**Elastic constant C33 and effective electron mass of crystals of space group P4/mmm**

For 8 crystals of space group P4/mmm, I calculated elastic constant C33 and effective electron mass with PBE+D3 in CP2K, and the table collects them.

```
crystal     C33 (GPa)  electron mass (mₑ)
BaLi4Se2I2       32.5                 0.5
SrLi4Se2I2       34.9                 0.5
K4HI3            31.7                 1.0
K2IBr            36.0                 0.3
K4HF3            52.1                 0.7
LiAgBrCl         62.9                 0.3
Li4PbSe2I2       35.9                 0.2
CaLi4Se2I2       36.7                 0.6
```

The highest elastic constant C33 in the table belongs to LiAgBrCl at 62.9 GPa, and the lowest to K4HI3 at 31.7 GPa. There's no obvious connection between elastic constant C33 and effective electron mass in these numbers. For the 4 entries that contain selenium, the mean elastic constant C33 comes to 35.0 GPa. The remaining crystals average 45.7 GPa. With only one element changing down its group, CaLi4Se2I2 36.7 GPa, SrLi4Se2I2 34.9 GPa, BaLi4Se2I2 32.5 GPa, the elastic constant C33 falls each time.